Table contents: volume per atom and band gap of 15 crystals that contain sulfur, from PBE calculations performed with GPAW.

<table>
<tr><th>crystal</th><th>volume per atom (Å³)</th><th>band gap (eV)</th></tr>
<tr><td>GaIn4CuS8 (F-43m)</td><td>21.9</td><td>0.00</td></tr>
<tr><td>Zr2HfSnS8 (C2/m)</td><td>24.0</td><td>0.00</td></tr>
<tr><td>SnBi2Se2S (Imm2)</td><td>27.4</td><td>0.00</td></tr>
<tr><td>SnBi2Te2S2 (I-4m2)</td><td>30.4</td><td>0.00</td></tr>
<tr><td>Pt2TeSe2S (Cm)</td><td>22.2</td><td>0.00</td></tr>
<tr><td>TiCrS2 (P-3m1)</td><td>14.8</td><td>0.00</td></tr>
<tr><td>LaCuSO (P-6m2)</td><td>20.6</td><td>0.15</td></tr>
<tr><td>Zr3TiS8 (Amm2)</td><td>20.1</td><td>0.50</td></tr>
<tr><td>Sn2SeS (Pmn2_1)</td><td>27.0</td><td>0.67</td></tr>
<tr><td>Cd6SeS5 (P3m1)</td><td>26.5</td><td>0.70</td></tr>
<tr><td>CdZnS2 (R3m)</td><td>22.9</td><td>1.27</td></tr>
<tr><td>Sc2CS (P3m1)</td><td>20.0</td><td>1.29</td></tr>
<tr><td>YCuS2 (I-42d)</td><td>23.5</td><td>1.40</td></tr>
<tr><td>MgZn3Se2S2 (Pm)</td><td>22.6</td><td>1.60</td></tr>
<tr><td>Rb3NbS4 (I-42m)</td><td>41.3</td><td>2.46</td></tr>
</table>

Rb3NbS4 has the largest volume per atom in the table (41.3 Å³), and TiCrS2 has the smallest volume per atom (14.8 Å³). Band gap and volume per atom show no systematic correlation here. As PBE tends to overestimate volumes slightly, the calculated densities are expected to be slightly low.